### Films that contain germanium: mean nearest-neighbour distance and surface energy

Below are 13 films that contain germanium with their mean nearest-neighbour distance and surface energy. Each value was computed in UPET at the PET-OMat-S level.

```
crystal          crystal structure    film  mean nearest-neighbour distance (Å)  surface energy (J/m²)
GeSnSb2Te5(010)                 Cm   6.2 Å                                2.829                    0.1
Ge2Sn3C(11-20)                P3m1   6.1 Å                                2.397                    0.3
Si2GeC(010)                     Cm   3.5 Å                                1.944                    0.6
BaAg2Ge2(100)               I4/mmm   6.8 Å                                2.776                    0.7
YTlGe(010)                    Cmcm  20.7 Å                                2.995                    0.9
GeSnO4(010)                 Pmn2_1   9.3 Å                                1.942                    1.0
PdGe(001)                     Pnma   9.3 Å                                2.520                    1.0
RhGe(001)                    P2_13   7.3 Å                                2.509                    1.1
CoCuGe2(100)                Pmn2_1   5.2 Å                                2.340                    1.3
Si3GeC4(010)                    Cm   4.3 Å                                1.722                    1.4
NiIrGe2(100)                Pmn2_1   5.4 Å                                2.414                    1.5
WGe(001)                     P2_13  10.0 Å                                2.547                    1.7
W3Si5Ge(010)                  Fmm2  20.5 Å                                2.576                    2.0
```

Sorting by surface energy does not sort the mean nearest-neighbour distance in any clear way. The mean nearest-neighbour distance spans from 1.722 Å for Si3GeC4(010) to 2.995 Å for YTlGe(010).